For 18 crystals that contain selenium, the table gives volume per atom and density. The values come from PET-OMat-S calculations that I run in UPET. The mean atomic mass is not a calculated result. It follows from the formula alone.

```json
[
  {"crystal": "GaAuSeS", "structure": "R3m", "mean atomic mass (u)": 94.43, "volume per atom (Å³)": 19.32, "density (g/cm³)": 8.117},
  {"crystal": "PdSe2", "structure": "Pnnm", "mean atomic mass (u)": 88.12, "volume per atom (Å³)": 21.14, "density (g/cm³)": 6.920},
  {"crystal": "ZnCd5Se6", "structure": "C2", "mean atomic mass (u)": 91.77, "volume per atom (Å³)": 25.58, "density (g/cm³)": 5.958},
  {"crystal": "Sn7Te3Se3S", "structure": "Cm", "mean atomic mass (u)": 105.91, "volume per atom (Å³)": 30.00, "density (g/cm³)": 5.863},
  {"crystal": "SnSe", "structure": "NiAs type", "mean atomic mass (u)": 98.84, "volume per atom (Å³)": 28.33, "density (g/cm³)": 5.794},
  {"crystal": "Cd2Sn4Se3S3", "structure": "P2/m", "mean atomic mass (u)": 86.06, "volume per atom (Å³)": 25.14, "density (g/cm³)": 5.684},
  {"crystal": "Pd4SeS7", "structure": "R3", "mean atomic mass (u)": 60.76, "volume per atom (Å³)": 17.96, "density (g/cm³)": 5.617},
  {"crystal": "GeSnSe2", "structure": "Cmc2_1", "mean atomic mass (u)": 87.32, "volume per atom (Å³)": 26.47, "density (g/cm³)": 5.479},
  {"crystal": "Cu2ZnSnSe4", "structure": "Ama2", "mean atomic mass (u)": 78.38, "volume per atom (Å³)": 24.02, "density (g/cm³)": 5.419},
  {"crystal": "Zn3PbTe2Se2", "structure": "R3m", "mean atomic mass (u)": 102.06, "volume per atom (Å³)": 31.93, "density (g/cm³)": 5.308},
  {"crystal": "ZrSnPb2Se6", "structure": "Cm", "mean atomic mass (u)": 109.82, "volume per atom (Å³)": 35.39, "density (g/cm³)": 5.152},
  {"crystal": "ZnSe", "structure": "P6_3mc", "mean atomic mass (u)": 72.18, "volume per atom (Å³)": 23.64, "density (g/cm³)": 5.070},
  {"crystal": "Cd2SeS", "structure": "Pmn2_1", "mean atomic mass (u)": 83.96, "volume per atom (Å³)": 27.98, "density (g/cm³)": 4.983},
  {"crystal": "AlCuSe2", "structure": "R-3m", "mean atomic mass (u)": 62.12, "volume per atom (Å³)": 22.52, "density (g/cm³)": 4.580},
  {"crystal": "MgZnSe2", "structure": "Pmn2_1", "mean atomic mass (u)": 61.91, "volume per atom (Å³)": 25.27, "density (g/cm³)": 4.067},
  {"crystal": "Mg2ZnCd2Se2S3", "structure": "Cm", "mean atomic mass (u)": 59.29, "volume per atom (Å³)": 25.01, "density (g/cm³)": 3.936},
  {"crystal": "Al2CuPSe2", "structure": "I-4m2", "mean atomic mass (u)": 51.07, "volume per atom (Å³)": 21.67, "density (g/cm³)": 3.913},
  {"crystal": "K3CrAgSeO8", "structure": "P3m1", "mean atomic mass (u)": 34.58, "volume per atom (Å³)": 17.04, "density (g/cm³)": 3.370}
]
```

- K3CrAgSeO8 has the smallest volume per atom, 17.04 Å³, and ZrSnPb2Se6 the largest, 35.39 Å³.
- I see a tendency for the mean atomic mass to be higher in crystals whose volume per atom is larger.
- Compare MgZnSe2 with GaAuSeS. The volume per atom is 25.27 Å³ for MgZnSe2 and 19.32 Å³ for GaAuSeS. The mean atomic mass is 61.91 u and 94.43 u. So MgZnSe2 has the larger volume per atom and yet the lower mean atomic mass.